Calculated volume per atom and density of crystals that contain potassium

For 15 crystals that contain potassium, the volume per atom and density given below were calculated with PBE using the unnamed plane-wave code. The mean atomic mass is not a calculated result but follows directly from the chemical formula.

```
crystal,structure,mean atomic mass (u),volume per atom (Å³),density (g/cm³)
KEu3,Cu3Au type,123.74,48.9,4.201
KRh3,Cu3Au type,86.96,17.1,8.454
KHf2O2,P6/mmm,85.62,30.8,4.622
KTe2Cl,P6/mmm,82.44,41.5,3.303
KMo2,Pnnm,77.00,21.3,6.001
K3Os,Cu3Au type,76.88,35.3,3.619
KRu4O,F-43m,76.56,16.7,7.633
KNb,zinc blende,66.00,31.1,3.524
KGe3,I-4m2,64.25,26.6,4.005
K2ICl,R-3m,60.14,39.0,2.563
K4Sn,Im-3m,55.02,60.8,1.503
K2Ge,P4/mmm,50.28,58.4,1.429
KZr2Cl6,P-3m1,48.25,25.0,3.208
KSb2O5,P6/mmm,45.33,20.4,3.699
K3Cl2,R-3c,37.64,41.3,1.514
```

- On the whole, the volume per atom falls as the density rises, though the trend admits exceptions.
- One departure from the trend concerns KEu3 and KZr2Cl6. The density is 4.201 g/cm³ for KEu3 and 3.208 g/cm³ for KZr2Cl6, while the volume per atom is 48.9 Å³ and 25.0 Å³ respectively, so the volume per atom of KEu3 is larger.
- The higher density of KEu3 compared with KZr2Cl6 follows entirely from its greater mean atomic mass, 123.74 u against 48.25 u, which outweighs its larger volume per atom.